Computed maximum zone-centre phonon frequency without LO shift, band gap and bulk modulus for a set of crystals of space group P2_1/c

Below are 6 crystals of space group P2_1/c. For each one, unnamed-code calculations at the r2SCAN level give the maximum zone-centre phonon frequency without LO shift, band gap and bulk modulus shown.

```
crystal,"max. phonon at Γ, no LO shift (cm⁻¹)",band gap (eV),bulk modulus (GPa)
ZrO2,748,4.2,189.5
HfGeO4,813,3.3,232.8
La2YScO6,635,4.7,155.9
HfO2,770,4.6,206.4
RbSeCF3,1063,4.3,11.1
HfSe2,245,0.9,64.3
```

In this table the band gap does not follow the maximum zone-centre phonon frequency without LO shift in any clear way. The maximum zone-centre phonon frequency without LO shift ranges from 245 cm⁻¹ for HfSe2 up to 1063 cm⁻¹ for RbSeCF3.